I computed the minimum direct gap, electron affinity and ionisation energy for 15 films with (110) faces with PBEsol, using VASP, and collect the results in the following table.

```
crystal       crystal structure                     film  minimum direct gap (eV)  electron affinity (eV)  ionisation energy (eV)
BaTe(110)                     –  10 Å, Ba at the surface                     1.69                    2.59                   4.045
GaAlN2(110)              P4/mmm                    6.2 Å                     1.31                    3.92                   4.346
GaSb(110)           zinc blende                    8.6 Å                     0.96                    4.05                   4.532
SnSe(110)                     –   8 Å, Se at the surface                     0.66                    3.95                   4.555
InSb(110)           zinc blende                    9.2 Å                     0.80                    3.88                   4.583
RbI(110)              CsCl type                   18.5 Å                     3.20                    1.77                   4.972
InP(110)            zinc blende                   14.5 Å                     1.00                    4.17                   5.176
ZnCdTe2(110)                  –   9 Å, Te at the surface                     1.61                    3.65                   5.256
Ag3IBr2(110)             I4/mmm                   11.6 Å                     1.50                    4.35                   5.271
ZnCdTeS(110)                  –    9 Å, S at the surface                     1.06                    4.46                   5.517
GaAlP2(110)               I-42d                    5.8 Å                     0.44                    5.17                   5.564
GaN(110)                      –  11 Å, Ga at the surface                     1.59                    4.27                   5.817
LiAgCl2(110)                  –   7 Å, Ag at the surface                     2.30                    4.10                   6.063
BN(110)             zinc blende                    8.9 Å                     2.62                    4.48                   6.681
TiO2(110)              I4_1/amd                   12.0 Å                     2.25                    4.57                   6.813
```

Crystals with a higher ionisation energy mostly have a larger electron affinity as well. I note an exception in RbI(110) and GaAlN2(110): RbI(110) has the higher ionisation energy (4.972 eV, against 4.346 eV for GaAlN2(110)), while its electron affinity of 1.77 eV is smaller than the 3.92 eV of GaAlN2(110). In this table TiO2(110) has the highest ionisation energy, 6.813 eV, and BaTe(110) the lowest, 4.045 eV.